# Comparing crystals of space group Cmcm by maximum atomic spin moment, volume per atom and formation energy

In this example, VASP and PBE were used to calculate the maximum atomic spin moment, volume per atom and formation energy for 13 crystals of space group Cmcm, and the results are collected in the table below. Measured volumes are usually slightly smaller than those from PBE, so the calculated densities are slightly too low. Remember that some of these crystals exist only on paper, and calculations of this kind do not show whether all of them can be made.

```
crystal      max. spin moment of an atom (μB)  volume per atom (Å³)  formation energy (eV/atom)
Y2Al9Co3                                  0.0                 15.82                       −0.56
Hf3Ni2Si3                                 0.0                 15.31                       −0.88
CaFe2Ni3As3                               1.6                 14.87                       −0.41
Ba2Ni4Ge5                                 0.0                 18.92                       −0.42
LaMg2MnAl2                                3.4                 22.04                        0.02
Y3Ni2Si3                                  0.0                 18.25                       −0.84
Sc2Al9Co3                                 0.0                 14.95                       −0.56
V2CuSi4                                   0.0                 12.96                       −0.31
LuFe2GeC                                  1.0                 13.42                       −0.42
SrCoNi4As3                                0.0                 15.16                       −0.49
CaIn4Fe                                   2.2                 23.87                       −0.11
Ba3Co4Pt4                                 1.7                 22.00                       −0.22
SrMn5As3                                  2.3                 16.08                       −0.31
```

Next, compare formation energy and maximum atomic spin moment. In this table, a higher formation energy usually goes along with a larger maximum atomic spin moment. Looking closely, V2CuSi4 and LuFe2GeC do not fit the pattern. The formation energy is −0.31 eV/atom for V2CuSi4 and −0.42 eV/atom for LuFe2GeC, while the maximum atomic spin moment is 0.0 μB for V2CuSi4 and 1.0 μB for LuFe2GeC, so the maximum atomic spin moment of V2CuSi4 is smaller. Looking down the column, LaMg2MnAl2 has the highest formation energy in the table (0.02 eV/atom), while Hf3Ni2Si3 has the lowest (−0.88 eV/atom). Splitting the table into two groups helps. Those that contain silicon, 3 crystals in all, average −0.68 eV/atom in formation energy, compared with −0.35 eV/atom for the rest.